A comparison of ionisation energy, net spin moment per atom and electron affinity in films that contain arsenic

For each of 6 films that contain arsenic, the ionisation energy, net spin moment per atom and electron affinity given in the table were obtained from PBE calculations carried out with VASP 6.6.1.

```
crystal          crystal structure   film  ionisation energy (eV)  net moment per atom (μB)  electron affinity (eV)
CrCuAsBr(11-20)                R3m  5.6 Å                   3.959                     0.917                   3.670
LiMnAsO4(100)                  I-4  5.0 Å                   5.068                     0.714                   4.147
SrFe2As2(101)               I4/mmm  3.8 Å                   4.419                     0.798                   4.279
SrCo2As2(101)               I4/mmm  3.8 Å                   4.367                     0.396                   4.314
YFeAsS(100)                 P4/nmm  4.4 Å                   5.069                     0.503                   5.014
NiAs2O6(11-20)               P-31m  7.3 Å                   6.910                     0.222                   6.064
```

An inverse relation between net spin moment per atom and electron affinity is apparent. Crystals whose net spin moment per atom is larger generally have a smaller electron affinity, though not in every case. SrFe2As2(101) and LiMnAsO4(100) go against this tendency. SrFe2As2(101) has the larger net spin moment per atom of the two (0.798 μB against 0.714 μB). Yet its electron affinity is larger: 4.279 eV against 4.147 eV. With a net spin moment per atom of 0.917 μB, CrCuAsBr(11-20) stands at the top of the set. NiAs2O6(11-20) stands at the bottom, with 0.222 μB.